This table gives calculated values of the density, mean nearest-neighbour distance and formation energy for 15 crystals of space group P-6m2, obtained with PET-OMAD-S in UPET.

| crystal | density (g/cm³) | mean nearest-neighbour distance (Å) | formation energy (eV/atom) |
|---|---|---|---|
| Na3LiS4 | 2.07 | 2.478 | -0.861 |
| ScAl2As3 | 4.77 | 2.630 | -0.585 |
| Y2InP3 | 4.85 | 2.793 | -0.942 |
| Ba6AgBiN2 | 5.78 | 2.891 | -0.563 |
| Zr4AlPb | 7.83 | 2.870 | -0.315 |
| BaLu2Zr | 8.18 | 3.260 | 0.241 |
| In5Hg | 8.48 | 3.249 | 0.006 |
| Nb2MoN3 | 8.62 | 2.188 | -1.076 |
| In2Bi3Sb | 8.83 | 3.122 | 0.102 |
| Zr3HfN4 | 9.07 | 2.259 | -1.932 |
| TaNb4N5 | 9.70 | 2.212 | -1.353 |
| TiRuWC | 11.52 | 2.244 | -0.377 |
| HfTa3 | 15.94 | 2.962 | 0.248 |
| Re3Mo | 18.36 | 2.726 | 0.104 |
| Os7Re | 22.59 | 2.672 | -0.030 |

Of the crystals listed, HfTa3 has the highest formation energy, 0.248 eV/atom, and Zr3HfN4 has the lowest, -1.932 eV/atom. There is a general tendency for the mean nearest-neighbour distance to be larger where the formation energy is higher. Compare TiRuWC (formation energy -0.377 eV/atom, mean nearest-neighbour distance 2.244 Å) with Y2InP3 (formation energy -0.942 eV/atom, mean nearest-neighbour distance 2.793 Å). The formation energy is higher for TiRuWC, but the mean nearest-neighbour distance is smaller, contrary to the tendency.